Below are substitution energy and change in volume per atom of 13 point defects in crystals that contain sulfur. All values come from PBE+D3(BJ) calculations in the unnamed plane-wave code.

\begin{tabular}{lrrrr}
\hline
crystal & crystal structure & defect & substitution energy (eV) & change in volume (\%) \\
\hline
ZrSnSe2S2 & P2/m & P-doped, cell of 24 atoms & 1.7 & -1.491 \\
Al8Se7S & Cm & Si-doped, cell of 32 atoms & 1.7 & -1.231 \\
Ta2WMoS8 & Cm & P-doped, cell of 24 atoms & 2.2 & -0.553 \\
Zr2TeSe2S & P3m1 & Bi-doped, cell of 48 atoms & 0.9 & -0.212 \\
NbWSeS3 & P3m1 & Br-doped, cell of 24 atoms & 0.7 & -0.078 \\
TaMoS4 & P-6m2 & As-doped, cell of 54 atoms & 1.9 & -0.015 \\
MoS2 & P6\_3/mmc & W-doped, +0.75\% biaxial strain in the (0001) plane, cell of 24 atoms & 0.1 & 0.051 \\
Nb2W2Se3S5 & P3m1 & Br-doped, cell of 36 atoms & -0.6 & 0.187 \\
Hf2Se3S & P3m1 & Br-doped, cell of 24 atoms & 0.4 & 0.887 \\
ZrTiSe2S2 & P3m1 & Br-doped, cell of 36 atoms & 0.0 & 1.069 \\
Ge2Se3S & P3m1 & Sb-doped, cell of 24 atoms & 0.2 & 1.944 \\
SnS2 & CdI2 type & Br-doped, +1.6\% biaxial strain in the (0001) plane, cell of 27 atoms & 0.0 & 2.277 \\
NbSbS4 & P-6m2 & Br-doped, cell of 24 atoms & -0.8 & 3.732 \\
\hline
\end{tabular}

The change in volume per atom ranges from -1.491 % for P-doped ZrSnSe2S2 to 3.732 % for Br-doped NbSbS4. A larger change in volume per atom generally goes with a lower substitution energy in this set. An exception: the change in volume per atom of Sb-doped Ge2Se3S is larger than that of Br-doped Nb2W2Se3S5 (1.944 % against 0.187 %), whereas its substitution energy is higher (0.2 eV against -0.6 eV). The tendency also fails for P-doped Ta2WMoS8 and P-doped ZrSnSe2S2. With change in volume per atom values of -0.553 % and -1.491 %, P-doped Ta2WMoS8 has the larger change in volume per atom, yet its substitution energy, 2.2 eV, is higher than that of P-doped ZrSnSe2S2, 1.7 eV. All defects are neutral. Their energies refer to exchange of atoms with the pure elements.